**Mean nearest-neighbour distance and surface energy in films with (001) faces**

Here we collect the mean nearest-neighbour distance and surface energy of 7 films with (001) faces. The values come from calculations with PBEsol, run in SIESTA.

\begin{tabular}{lrrrr}
\hline
crystal & crystal structure & film & mean nearest-neighbour distance (Å) & surface energy (J/m²) \\
\hline
Al(001) & fcc & 8.0 Å & 2.845 & 1.17 \\
Ti(001) & fcc & 12.2 Å & 2.800 & 1.94 \\
KF(001) & rock salt & 8.1 Å & 2.623 & 0.26 \\
TiSi2(001) & Cmcm & 7.2 Å & 2.466 & 1.95 \\
CdO(001) & rock salt & 16.5 Å & 2.345 & 0.86 \\
NiAs2(001) & Pnnm & 8.9 Å & 2.287 & 1.36 \\
ZnO(001) & rock salt & 8.5 Å & 2.116 & 1.02 \\
\hline
\end{tabular}

The surface energy ranges from 0.26 J/m² for KF(001) to 1.95 J/m² for TiSi2(001). We find no clear link between the surface energy and the mean nearest-neighbour distance here.